Computed outward shift of the neighbours and maximum shift of a host atom of point defects in crystals that contain arsenic

For 9 point defects in crystals that contain arsenic, the outward shift of the neighbours and maximum shift of a host atom were calculated with PBE in the unnamed plane-wave code and collected in the table below.

| crystal | crystal structure | defect | mean outward shift of neighbours (Å) | max. shift of a host atom (Å) |
|---|---|---|---|---|
| GaInAsP | Cm | As vacancy (next to 1 Ga and 3 In), cell of 35 atoms | -0.31 | 0.61 |
| Sn6As3I2Cl | C2/m | Sn-on-I antisite, cell of 36 atoms | -0.19 | 0.50 |
| Ga4SbAsP2 | R3m | Ga vacancy (next to 3 P and 1 Sb), cell of 31 atoms | -0.18 | 0.49 |
| In4SbAsP2 | Amm2 | As-on-In antisite (next to 2 P and 2 Sb), cell of 32 atoms | -0.04 | 0.12 |
| As2Se3 | – | Se-on-As antisite (6-fold site), sheet, cell of 30 atoms | 0.02 | 0.09 |
| Zn2SiGeAs4 | I-4 | As vacancy, cell of 39 atoms | 0.02 | 0.42 |
| Nb6AsP5 | C2 | As-on-P antisite (site 2 of 3), cell of 36 atoms | 0.04 | 0.05 |
| InAs | Imm2 | In-on-As antisite, +2.25% biaxial strain in the (110) plane, cell of 32 atoms | 0.11 | 0.13 |
| Al2AsP | R-3m | Al-on-P antisite, cell of 52 atoms | 0.28 | 0.28 |

The Al-on-P antisite in Al2AsP came out with the largest outward shift of the neighbours (0.28 Å), while the As vacancy in GaInAsP had the smallest (-0.31 Å). A larger outward shift of the neighbours tended to go with a smaller maximum shift of a host atom in this table. An example that did not follow was the Al-on-P antisite in Al2AsP against the Se-on-As antisite in As2Se3. The outward shift of the neighbours was 0.28 Å for the Al-on-P antisite in Al2AsP and 0.02 Å for the Se-on-As antisite in As2Se3, yet the maximum shift of a host atom of the Al-on-P antisite in Al2AsP (0.28 Å) was larger than that of the Se-on-As antisite in As2Se3 (0.09 Å).